### Calculated gap between filled and empty levels and defect formation energy of point defects in crystals that contain oxygen

The table below gives the gap between filled and empty levels and defect formation energy for 9 point defects in crystals that contain oxygen, all of them calculated with vdW-DF-cx in SIESTA.

```
crystal     crystal structure                                      defect  gap between filled and empty levels (eV)  defect formation energy (eV)
Li8PbO6                   R-3  Li vacancy (3-fold site), cell of 29 atoms                                       0.0                          4.35
NiO                  P4_2/mmc                 O vacancy, cell of 31 atoms                                       0.0                          3.60
LiCu3O2                  R-3m                Li vacancy, cell of 23 atoms                                       0.0                          2.81
NiSnCl2O2                Pmm2   O vacancy (site 2 of 2), cell of 23 atoms                                       0.2                          3.50
ZrTi2Pb3O9                 Pm  Pb vacancy (6-fold site), cell of 29 atoms                                       0.5                          4.71
Sn3PbO8                  Cmmm   O vacancy (site 1 of 3), cell of 23 atoms                                       0.6                          2.48
Ba2TiPbO6               Fm-3m         Pb-on-Ba antisite, cell of 30 atoms                                       1.1                          4.71
KCaCO3F                 P-6m2           Ca interstitial, cell of 29 atoms                                       1.8                          0.83
MgZn2O3                 I-4m2  O vacancy (next to 4 Zn), cell of 29 atoms                                       2.4                          4.39
```

In this table I find no clear relation between the gap between filled and empty levels and the defect formation energy.

Each defect is treated as neutral, and atoms exchanged in forming it are referred to the pure elements.